## Calculated band gaps of crystals that contain caesium

The table collects the calculated band gaps of 10 crystals that contain caesium, obtained with AM05 as implemented in VASP 6.6.1. The crystal structures had previously been relaxed with PBE. No calculation is required for the mean atomic mass, which is determined by the formula.

| crystal | structure | band gap (eV) | mean atomic mass (u) |
|---|---|---|---|
| CsW2N6 | Fd-3m | 0.00 | 65.0 |
| CsFe2Se3 | Cmcm | 0.00 | 80.3 |
| CsNaF3 | cubic perovskite | 0.00 | 42.6 |
| Cs3CoF6 | Fm-3m | 0.00 | 57.2 |
| CsW2S6 | Fd-3m | 0.00 | 77.0 |
| CsSnI3 | P4/mbm | 0.63 | 126.5 |
| CsRbCdSnI6 | Pm | 0.83 | 121.1 |
| Cs2LaYZn2Te6 | C2/m | 1.51 | 115.8 |
| CsRbKScH6 | F-43m | 2.77 | 30.8 |
| Cs3YbF6 | Fm-3m | 5.99 | 68.6 |

For the crystals considered here, mean atomic mass and band gap vary largely independently of each other.